**Screening point defects in crystals that contain sulfur by change in volume per atom, distance to the site's neighbours and substitution energy**

The table below lists the change in volume per atom, distance to the site's neighbours and substitution energy of 16 point defects in crystals that contain sulfur, calculated with PBE in CP2K.

```
crystal    crystal structure                                                                defect  change in volume (%)  mean distance to neighbours (Å)  substitution energy (eV)
ReMoTe2S2               Imm2                                            Sb-doped, cell of 24 atoms                 7.486                           2.7630                      1.85
PbS                   I4/mmm    P-doped, −0.5% biaxial strain in the (001) plane, cell of 32 atoms                -0.290                           2.9350                      1.82
Pb3SeS2               I4/mmm                                             P-doped, cell of 30 atoms                -0.681                           2.9587                      1.78
PbSbS2Br                C2/m                                             P-doped, cell of 30 atoms                -0.574                           2.7832                      1.59
Lu4P2S3                P-6m2                                            Ge-doped, cell of 27 atoms                 1.466                           3.1177                      1.19
CdZnS2                 P-4m2                                            Ga-doped, cell of 32 atoms                -0.039                           2.3913                      0.91
ZrHfSi2S2               P4mm                                            Ti-doped, cell of 24 atoms                -1.410                           2.6977                      0.90
Ti2CuS4               spinel                                            In-doped, cell of 28 atoms                 3.313                           2.4548                      0.65
ZrSO                  P4/nmm                                            Se-doped, cell of 24 atoms                 1.204                           2.9520                      0.62
LiGaS2                 P-3m1                                            Br-doped, cell of 36 atoms                 2.081                           2.7822                      0.22
Pb5Se3S2                C2/m                                            Al-doped, cell of 30 atoms                -1.094                           2.6676                      0.21
NaLuS2                  R-3m                                             K-doped, cell of 28 atoms                 2.347                           3.0167                      0.12
Pb2TeS                  R-3m  Se-doped, −1.5% biaxial strain in the (0001) plane, cell of 28 atoms                 0.463                           3.0994                      0.01
Pb3TeS2                P-3m1                                            Cl-doped, cell of 24 atoms                -0.675                           3.2525                     -0.50
IrS2                    Pa-3                                            Ru-doped, cell of 24 atoms                -0.509                           2.3576                     -0.66
Na3AsS4                I-43m                                            Si-doped, cell of 32 atoms                -1.182                           2.1453                     -1.19
```

The change in volume per atom ranges from -1.410 % for Ti-doped ZrHfSi2S2 to 7.486 % for Sb-doped ReMoTe2S2. No clear relation between substitution energy and change in volume per atom shows up in this table. Among the crystals that contain tellurium, 3 in number, the mean change in volume per atom is 2.425 %, against 0.356 % among the others. Compare Sb-doped ReMoTe2S2 (substitution energy 1.85 eV, change in volume per atom 7.486 %) with P-doped PbS (substitution energy 1.82 eV, change in volume per atom -0.290 %). The substitution energy nearly agrees, while the change in volume per atom does not. The defect energies are given for neutral defects, with atoms exchanged with the pure elements.